This table contains 7 films that contain titanium. Their electron affinity, ionisation energy and band gap were computed in CP2K with PBEsol. Prior to these calculations, all structures were relaxed with PBE.

```
crystal          crystal structure    film  electron affinity (eV)  ionisation energy (eV)  band gap (eV)
TiBrCl(100)                 P4/nmm   4.6 Å                    3.43                     3.6            0.2
HfTi2Si3C6(010)                 Cm  14.5 Å                    3.81                     4.3            0.5
ZrTiN2O(010)                    Cc  10.8 Å                    4.34                     5.9            1.5
MgTi2O5(001)                  Cmcm  15.2 Å                    4.15                     6.3            2.1
TiO2(001)                     C2/m  19.0 Å                    4.66                     7.1            2.5
Sr2TiSnO6(100)                I4/m   5.7 Å                    2.56                     5.5            2.9
HfTiO4(010)                     Pc  10.0 Å                    4.45                     7.4            3.0
```

- Where the ionisation energy is higher, the electron affinity is mostly larger too.
- Against the trend, a higher ionisation energy is found for MgTi2O5(001) than for ZrTiN2O(010) (6.3 eV and 5.9 eV), whereas the electron affinity of MgTi2O5(001) is smaller: 4.15 eV, compared with 4.34 eV.
- The largest electron affinity in the table is found for TiO2(001) (4.66 eV), the smallest for Sr2TiSnO6(100) (2.56 eV).